**Table of density, shear modulus and elastic constant C44 for crystals of three elements**

Calculated density, shear modulus and elastic constant C44 of 17 crystals of three elements (EAM, LAMMPS).

| crystal | structure | density (g/cm³) | shear modulus (GPa) | C44 (GPa) |
|---|---|---|---|---|
| AlFeCo2 | Heusler | 6.86 | 65 | 99 |
| ZrTiCu2 | P4/mmm | 7.20 | 41 | 74 |
| AlCo3Cu4 | P3m1 | 7.95 | 40 | 31 |
| AlCoAg2 | R-3m | 8.10 | 45 | 39 |
| Fe5Co4Pd | P4/m | 8.83 | 67 | 121 |
| CoNiCu2 | I-4m2 | 8.93 | 68 | 103 |
| Co3Ni2Ag | P-3m1 | 9.05 | 47 | 36 |
| Co2CuAg | R3m | 9.17 | 42 | 35 |
| Fe2CoPd2 | I4mm | 10.02 | 48 | 101 |
| FeNiPd2 | P4/mmm | 10.25 | 50 | 82 |
| CoNi6Pt | P4/mmm | 11.26 | 75 | 112 |
| Cu2AgAu | I4/mmm | 12.29 | 29 | 60 |
| Zr2FeAu3 | R-3m | 12.68 | 42 | 35 |
| Ni2PdPt | R-3m | 13.50 | 56 | 50 |
| CoCu3Pt2 | P3m1 | 14.24 | 46 | 41 |
| Fe2Co3Pt3 | R3m | 14.24 | 57 | 54 |
| AlCuPt2 | I-4m2 | 14.29 | 60 | 83 |

Across the table, density and shear modulus vary without a clear relation. Although CoNiCu2 and Co3Ni2Ag have almost equal density (8.93 g/cm³, 9.05 g/cm³), the shear modulus is 68 GPa for CoNiCu2 and 47 GPa for Co3Ni2Ag.